So what's in the table: 7 crystals of three elements, with effective electron mass and minimum direct gap for each, worked out using SCAN in GPAW 26.7.0. The atomic positions and cells were relaxed with r2SCAN first.

| crystal | structure | electron mass (mₑ) | minimum direct gap (eV) |
|---|---|---|---|
| Si3SnO8 | P3m1 | 0.8 | 3.9 |
| ZnPbS2 | P-4m2 | 0.4 | 1.8 |
| KBrO3 | R3m | 0.7 | 4.1 |
| HfTiS4 | P2_1/m | 0.5 | 0.9 |
| Na3AlF6 | Fm-3m | 0.6 | 7.0 |
| GaInN2 | P3m1 | 0.1 | 0.6 |
| MgGeN2 | R-3m | 0.4 | 3.4 |

There's a general trend here: the larger the effective electron mass, the larger the minimum direct gap, more or less. One exception is Si3SnO8 against Na3AlF6: Si3SnO8 has the larger effective electron mass (0.8 mₑ versus 0.6 mₑ), but its minimum direct gap is smaller, 3.9 eV versus 7.0 eV. Si3SnO8 has the largest effective electron mass here, 0.8 mₑ. At the other end is GaInN2, with 0.1 mₑ.